Calculated with PBE+D3(BJ) in VASP, the lattice parameter a and density of 12 crystals with the fcc structure are collected in the table below.

```json
[
  {"crystal": "Y", "a (Å)": 4.987, "density (g/cm³)": 4.8},
  {"crystal": "V", "a (Å)": 3.761, "density (g/cm³)": 6.4},
  {"crystal": "Rh", "a (Å)": 3.793, "density (g/cm³)": 12.5},
  {"crystal": "Os", "a (Å)": 3.832, "density (g/cm³)": 22.5},
  {"crystal": "Na", "a (Å)": 5.137, "density (g/cm³)": 1.1},
  {"crystal": "In", "a (Å)": 4.704, "density (g/cm³)": 7.3},
  {"crystal": "Mg", "a (Å)": 4.435, "density (g/cm³)": 1.9},
  {"crystal": "Fe", "a (Å)": 3.421, "density (g/cm³)": 9.3},
  {"crystal": "Nb", "a (Å)": 4.157, "density (g/cm³)": 8.6},
  {"crystal": "Li", "a (Å)": 4.160, "density (g/cm³)": 0.6},
  {"crystal": "Ti", "a (Å)": 4.034, "density (g/cm³)": 4.8},
  {"crystal": "Cu", "a (Å)": 3.567, "density (g/cm³)": 9.3}
]
```

In most cases, the crystals whose lattice parameter a is larger have a lower density. Against the tendency, Y has a larger lattice parameter a than Li (4.987 Å against 4.160 Å) and still a density that is higher, 4.8 g/cm³ against 0.6 g/cm³. Of all entries, Na has the largest lattice parameter a, at 5.137 Å, and Fe the smallest, at 3.421 Å.